Here we compare 9 crystals with the rock-salt structure in terms of their lattice parameter a and density. The values were computed with BLYP+D4, using GPAW 26.7.0. It should be kept in mind that the mean atomic mass follows from the formula alone and is not a computed result.

```
crystal  a (Å)  density (g/cm³)  mean atomic mass (u)
HfN       4.54             13.7                    96
ZrC       4.70              6.6                    52
SrO       5.19              4.9                    52
TiTe      5.64              6.5                    88
SnAs      5.78              6.7                    97
AgBr      5.79              6.4                    94
PbS       6.13              6.9                   120
SnSe      6.19              5.5                    99
InTe      6.25              6.6                   121
```

As a rule, crystals with a higher mean atomic mass also tend to have a larger lattice parameter a, though the tendency is not strict. Compare HfN with SrO. Although HfN has the higher mean atomic mass (96 u versus 52 u), its lattice parameter a of 4.54 Å is smaller than that of SrO, which is 5.19 Å.